### Crystals that contain yttrium: elastic constant C12, mean nearest-neighbour distance and formation energy

Calculations with SevenNet-0 in SevenNet give the elastic constant C12, mean nearest-neighbour distance and formation energy of the 16 crystals that contain yttrium shown in the table.

```
crystal,C12 (GPa),mean nearest-neighbour distance (Å),formation energy (eV/atom)
LuYO3 (P-3m1),148.81,2.25,-3.57
LaYO3 (P3m1),133.42,2.34,-3.47
LuYO3 (R32),132.72,2.22,-3.62
YScAl2O6 (P-3m1),129.81,1.94,-3.27
YScInN3 (P3m1),111.84,2.33,-1.12
LaYSc2O6 (R3),110.17,2.16,-3.43
YGa2InN4 (P-42m),101.89,2.07,-0.50
YInN2 (P3m1),96.47,2.22,-0.74
Y4AlN5 (I4/mmm),93.81,2.25,-1.48
YScInN3 (I4mm),91.76,2.30,-1.12
GdYN2 (P4/mmm),90.04,2.48,-1.66
YMnAs2 (P4/nmm),73.17,2.66,-0.83
Y2ScClO4 (P4/mmm),67.14,2.33,-3.16
TbY2ClO4 (P4/mmm),64.14,2.37,-3.28
LaYTi2S6 (Fm-3m),63.99,2.49,-1.45
CaYAsS (P4/mmm),51.17,2.87,-1.77
```

Of all entries, LuYO3 (P-3m1) has the highest elastic constant C12 (148.81 GPa) and CaYAsS the lowest (51.17 GPa). As a rule, though not without exception, a crystal with a higher elastic constant C12 has a smaller mean nearest-neighbour distance. The trend does not hold for every pair. LaYO3 has the higher elastic constant C12 (133.42 GPa against 96.47 GPa), yet its mean nearest-neighbour distance is larger than that of YInN2 (2.34 Å against 2.22 Å). Of the crystals in the table, 7 contain oxygen. Their mean elastic constant C12 is 112.32 GPa, against 86.02 GPa for the others.